For 9 crystals of space group Cm that contain phosphorus, the density, mean nearest-neighbour distance and formation energy were calculated with PBE+D3(BJ), using SIESTA. The results are given in the following table. Values of the mean atomic mass were taken from the chemical formula and did not come from the calculations.

```
crystal	density (g/cm³)	mean nearest-neighbour distance (Å)	formation energy (eV/atom)	mean atomic mass (u)
Al8SbP7	2.7	2.3837	-0.4883	34.7
Al6Ga2SbP7	3.1	2.3838	-0.4451	40.0
Al7SbAs2P4	3.1	2.4016	-0.4540	41.7
Al5Ga3SbP7	3.3	2.3839	-0.4204	42.7
Al3SbAsP	3.5	2.4443	-0.3200	51.4
Al2Ga2As3P	4.1	2.4204	-0.3982	56.1
Ga8SbP7	4.3	2.3857	-0.3206	56.0
Ga3SbAsP	5.0	2.4474	-0.2226	72.8
In7SbAs2P4	5.1	2.5956	-0.1463	85.7
```

Crystals with a higher density generally also had a higher formation energy. An exception to this tendency was Al2Ga2As3P: its density was higher than that of Al3SbAsP (4.1 g/cm³ against 3.5 g/cm³), yet its formation energy was lower (-0.3982 eV/atom against -0.3200 eV/atom). Among these crystals, Al8SbP7 had the lowest formation energy (-0.4883 eV/atom) and In7SbAs2P4 the highest (-0.1463 eV/atom). Separating the 6 crystals that contain aluminium from the others gave a mean formation energy of -0.4210 eV/atom for the former and -0.2298 eV/atom for the latter.

Whether all of these crystals could be prepared was not shown by the calculations, and several existed only in theory.